For 10 films with (100) faces, the density of states near the Fermi level, work function and surface energy were computed with PBE using VASP 6.6.1, and the results are collected in the following table.

| crystal | crystal structure | film | DOS within 0.2 eV of the Fermi level (states/eV per atom) | work function (eV) | surface energy (J/m²) |
|---|---|---|---|---|---|
| IrRu2(100) | Immm | 8.1 Å | 1.43 | 4.5 | 2.947 |
| WMo(100) | Cmmm | 6.4 Å | 1.26 | 4.0 | 3.589 |
| TiNiSi(100) | P4/nmm | 9.0 Å | 0.94 | 4.2 | 2.388 |
| TiCu(100) | P4/nmm | 10.9 Å | 0.88 | 3.5 | 1.999 |
| Ni2Ge(100) | Pnma | 5.2 Å | 0.85 | 4.6 | 1.185 |
| LaPt2Si2(100) | P4/nmm | 6.5 Å | 0.63 | 4.0 | 1.225 |
| BaZn2Ga2(100) | P4/nmm | 4.5 Å | 0.60 | 3.1 | 0.680 |
| AlCu2IN2(100) | I-4m2 | 5.7 Å | 0.50 | 5.0 | 0.641 |
| HfIrSi2(100) | Pmn2_1 | 8.1 Å | 0.44 | 4.5 | 1.433 |
| Si3Ge2C(100) | I-4m2 | 5.5 Å | 0.44 | 4.9 | 0.965 |

The lowest surface energy was calculated for AlCu2IN2(100), 0.641 J/m², whereas WMo(100) reaches the highest surface energy in the set, 3.589 J/m². In general, the surface energy is higher where the density of states near the Fermi level is higher. This does not hold for BaZn2Ga2(100) compared with HfIrSi2(100). With a higher density of states near the Fermi level, 0.60 states/eV per atom versus 0.44 states/eV per atom, BaZn2Ga2(100) nonetheless has a lower surface energy, 0.680 J/m² versus 1.433 J/m².